**Crystals of space group R3: band gap and volume per atom**

This page collects band gap and volume per atom for 14 crystals of space group R3. All values come from PBEsol calculations in GPAW 26.7.0.

```json
[
  {"crystal": "Pt4SbAs7", "band gap (eV)": 0.000, "volume per atom (Å³)": 18.5},
  {"crystal": "VCr3Si4", "band gap (eV)": 0.000, "volume per atom (Å³)": 12.1},
  {"crystal": "Fe3TeO6", "band gap (eV)": 0.000, "volume per atom (Å³)": 10.9},
  {"crystal": "TiW", "band gap (eV)": 0.000, "volume per atom (Å³)": 15.9},
  {"crystal": "Fe2RuBiO6", "band gap (eV)": 0.000, "volume per atom (Å³)": 11.3},
  {"crystal": "Zr3Hf3C2N2", "band gap (eV)": 0.000, "volume per atom (Å³)": 14.3},
  {"crystal": "ScTiBi2O6", "band gap (eV)": 0.000, "volume per atom (Å³)": 12.7},
  {"crystal": "Ir4Si3Ge", "band gap (eV)": 0.000, "volume per atom (Å³)": 13.5},
  {"crystal": "InAgAu4", "band gap (eV)": 0.000, "volume per atom (Å³)": 17.6},
  {"crystal": "NaLiTa2S6", "band gap (eV)": 0.724, "volume per atom (Å³)": 19.8},
  {"crystal": "Zr3Ge3N8", "band gap (eV)": 2.225, "volume per atom (Å³)": 12.5},
  {"crystal": "ZrHfCd2O6", "band gap (eV)": 2.550, "volume per atom (Å³)": 12.7},
  {"crystal": "MgHf2CdO6", "band gap (eV)": 3.582, "volume per atom (Å³)": 12.2},
  {"crystal": "Lu3YO6", "band gap (eV)": 3.746, "volume per atom (Å³)": 14.4}
]
```

The band gap does not follow the volume per atom in any clear way here. As a rule, PBEsol underestimates band gaps compared with measurement.